### Table of bulk modulus, elastic constant C11 and Young's modulus for crystals that contain gallium

The table below lists the bulk modulus, elastic constant C11 and Young's modulus of 12 crystals that contain gallium, as I calculated them with r2SCAN in GPAW.

| crystal | bulk modulus (GPa) | C11 (GPa) | Young's modulus (GPa) |
|---|---|---|---|
| Ga2SbAs (P-4m2) | 62.44 | 122.23 | 98.5 |
| Ga2CdGeAs4 (I-42m) | 67.97 | 105.00 | 97.7 |
| Ga3CuAs2Se2 (P-4m2) | 72.04 | 132.66 | 96.8 |
| AlGa5As6 (P3m1) | 74.86 | 145.43 | 116.2 |
| GaInS3 (R3c) | 86.64 | 142.28 | 71.4 |
| MnGa2 (P4/mmm) | 95.94 | 206.72 | 144.1 |
| LiGa2Ni (Heusler) | 111.03 | 143.96 | 143.3 |
| LiGa2Co (Heusler) | 122.50 | 156.65 | 153.6 |
| LiGa2Rh (Heusler) | 123.21 | 140.67 | 112.9 |
| Ga2Pt (antifluorite) | 135.17 | 156.91 | 67.2 |
| LiGa2Ir (Heusler) | 142.24 | 159.98 | 119.1 |
| MnGaCo2 (Heusler) | 192.45 | 263.22 | 259.6 |

Of the crystals listed, MnGaCo2 has the highest bulk modulus (192.45 GPa) and Ga2SbAs the lowest bulk modulus (62.44 GPa). As a rule, the bulk modulus and the elastic constant C11 rise together in this table, though not in every case.

The tendency does not hold for LiGa2Rh and AlGa5As6. The bulk modulus of LiGa2Rh is higher (123.21 GPa against 74.86 GPa), but its elastic constant C11 (140.67 GPa) is lower than that of AlGa5As6 (145.43 GPa). The same break occurs between LiGa2Co and MnGa2, too. In my data LiGa2Co has a bulk modulus of 122.50 GPa and MnGa2 one of 95.94 GPa, so the bulk modulus of LiGa2Co is higher. Even so, the elastic constant C11 of LiGa2Co comes out at 156.65 GPa, which is lower than the 206.72 GPa of MnGa2. For the crystals that contain arsenic, 4 in all, the bulk modulus averages 69.33 GPa, while the others average 126.15 GPa. Down the group, each replacement raises the bulk modulus: LiGa2Co 122.50 GPa, LiGa2Rh 123.21 GPa, LiGa2Ir 142.24 GPa.